Below are the mean nearest-neighbour distance, degree of spin polarisation near the Fermi level, net spin moment per atom and density of states near the Fermi level of 9 crystals of 5 elements. All values come from PBEsol calculations run in VASP.

\begin{tabular}{lrrrr}
\hline
crystal & mean nearest-neighbour distance (Å) & degree of spin polarisation (\%) & net moment per atom (μB) & DOS within 0.2 eV of the Fermi level (states/eV per atom) \\
\hline
CeCu2BiSe2O2 (P4mm) & 2.400 & 93.1 & 0.11 & 1.2 \\
Ba2Ni2S2OF2 (I4/mmm) & 2.368 & 25.1 & 0.06 & 0.6 \\
KLaZrRuO6 (F-43m) & 2.136 & 69.6 & 0.20 & 0.3 \\
SrCaTaRuO6 (F-43m) & 2.131 & 56.5 & 0.09 & 0.3 \\
BaCoWSnO6 (F-43m) & 2.121 & 99.8 & 0.30 & 0.4 \\
LaScRuBiO6 (R3) & 2.097 & 95.7 & 0.10 & 0.4 \\
SrMgZrVO6 (F-43m) & 2.083 & 81.3 & 0.10 & 0.3 \\
SrCaNbFeO6 (F-43m) & 2.056 & 100.0 & 0.10 & 0.4 \\
ScTiAlBiO6 (R3) & 1.984 & 19.4 & 0.07 & 0.3 \\
\hline
\end{tabular}

Crystals with a higher degree of spin polarisation near the Fermi level mostly have a larger net spin moment per atom as well, though not in every case. Against this trend, LaScRuBiO6 has a higher degree of spin polarisation near the Fermi level than KLaZrRuO6 (95.7 % and 69.6 %), but its net spin moment per atom of 0.10 μB is smaller than the 0.20 μB of KLaZrRuO6. For BaCoWSnO6 and SrCaNbFeO6, the degree of spin polarisation near the Fermi level is about the same (99.8 %, 100.0 %), while the net spin moment per atom differs clearly (0.30 μB, 0.10 μB).